Calculated ionisation energy, band gap, surface energy and electron affinity for films with (100) faces that contain tellurium

Listed here are 9 films with (100) faces that contain tellurium together with their ionisation energy, band gap, surface energy and electron affinity, each obtained from a PBE calculation in GPAW 26.7.0.

```
crystal          crystal structure    film  ionisation energy (eV)  band gap (eV)  surface energy (J/m²)  electron affinity (eV)
ZnCd2Te3(100)                I-4m2   6.9 Å                    5.23           1.46                  0.239                   3.777
SrCdGeTe4(100)               P-42m   4.2 Å                    5.28           1.28                  0.152                   4.000
CuAgAs2Te2(100)             Pmn2_1   6.5 Å                    4.68           0.69                  0.193                   3.984
GeTe(100)                     Pnma  18.0 Å                    4.31           0.64                  0.089                   3.672
Pb3TeSe2(100)                 Immm   9.6 Å                    4.57           0.77                  0.186                   3.794
Cd2HgTe2Se(100)              I-4m2   9.2 Å                    5.24           0.91                  0.178                   4.325
MnCdTe2(100)                Pmn2_1   6.9 Å                    4.81           0.52                  0.251                   4.290
Pb5TeS4(100)                  C2/m  12.4 Å                    4.57           0.78                  0.307                   3.783
CaHfTeO2(100)                 I4mm   7.6 Å                    2.99           1.10                  0.537                   1.887
```

Crystals with a higher ionisation energy tend to have a larger electron affinity as well, though the trend is not strict. Compare ZnCd2Te3(100) with CuAgAs2Te2(100). The former has the higher ionisation energy, 5.23 eV against 4.68 eV, but its electron affinity is smaller, 3.777 eV against 3.984 eV.